Calculated shear modulus, effective electron mass and transverse speed of sound for 11 crystals that contain copper follow. Method: PBEsol, program: VASP 6.6.1.

| crystal | structure | shear modulus (GPa) | electron mass (mₑ) | transverse speed of sound (km/s) |
|---|---|---|---|---|
| KCuS2 | Cmcm | 8 | 0.637 | 1.8 |
| Li2CuBr3 | P-3m1 | 15 | 0.295 | 1.8 |
| AlInCu2Te4 | I-4 | 23 | 0.063 | 2.0 |
| RbKCu2O4 | Amm2 | 16 | 1.299 | 2.1 |
| Mg2GaCuSe4 | I-42m | 20 | 0.120 | 2.1 |
| InCuO2 | R-3m | 37 | 0.493 | 2.4 |
| GaInCu2O4 | P-3m1 | 44 | 0.457 | 2.6 |
| Al2CuAgS4 | I-4 | 28 | 0.206 | 2.7 |
| AlInCu2O4 | R-3m | 49 | 0.528 | 2.9 |
| AlGaCu2O4 | P-3m1 | 71 | 0.541 | 3.5 |
| Cu2B2SeS3 | C2 | 63 | 0.435 | 3.7 |

- Of all entries, RbKCu2O4 shows the largest effective electron mass (1.299 mₑ) and AlInCu2Te4 the smallest (0.063 mₑ).
- Within these crystals, transverse speed of sound says little about effective electron mass.
- Averaged over the 5 crystals that contain oxygen, effective electron mass is 0.664 mₑ. Over the remaining crystals it is 0.293 mₑ.